# Computed net spin moment per atom, density of states near the Fermi level and degree of spin polarisation near the Fermi level for crystals that contain oxygen

Calculations with r2SCAN, carried out in GPAW 26.7.0, provide the net spin moment per atom, density of states near the Fermi level and degree of spin polarisation near the Fermi level of the 13 crystals that contain oxygen listed below. It should be kept in mind that the mean atomic mass follows from the composition and was not calculated.

\begin{tabular}{lrrrrr}
\hline
crystal & structure & mean atomic mass (u) & net moment per atom (μB) & DOS within 0.2 eV of the Fermi level (states/eV per atom) & degree of spin polarisation (\%) \\
\hline
La2AlRuO6 & P4/mmm & 50.2 & 0.10 & 0.18 & 73 \\
Sr2NbRuO6 & P4/mmm & 46.5 & 0.12 & 0.18 & 81 \\
ZrRuPb2O6 & P4/mmm & 70.3 & 0.22 & 0.23 & 88 \\
SrRuO3 & cubic perovskite & 47.3 & 0.43 & 0.24 & 63 \\
Sr2VO4 & I4/mmm & 41.5 & 0.14 & 0.29 & 98 \\
FeRuBi2O6 & C2/m & 67.1 & 0.60 & 0.29 & 89 \\
FeRuBi2O6 & R3 & 67.1 & 0.60 & 0.36 & 100 \\
VO2 & I4\_1/amd & 27.6 & 0.33 & 0.41 & 100 \\
ZnCuSn2O6 & R3 & 46.2 & 0.10 & 0.42 & 100 \\
VHO2 & Cmcm & 21.0 & 0.50 & 0.45 & 100 \\
VO2 & rutile & 27.6 & 0.33 & 0.46 & 100 \\
TiVO4 & I-4m2 & 27.1 & 0.17 & 0.52 & 100 \\
NiO & CsCl type & 37.3 & 1.00 & 1.02 & 100 \\
\hline
\end{tabular}

The 6 crystals that contain ruthenium have a mean density of states near the Fermi level of 0.25 states/eV per atom, compared with 0.51 states/eV per atom for the remaining crystals. As a rule, though not without exceptions, the crystals with the higher degree of spin polarisation near the Fermi level are also those with the higher density of states near the Fermi level. One exception is Sr2NbRuO6, compared with SrRuO3. Although the degree of spin polarisation near the Fermi level of Sr2NbRuO6 is higher (81 % against 63 %), its density of states near the Fermi level (0.18 states/eV per atom) is lower than that of SrRuO3 (0.24 states/eV per atom).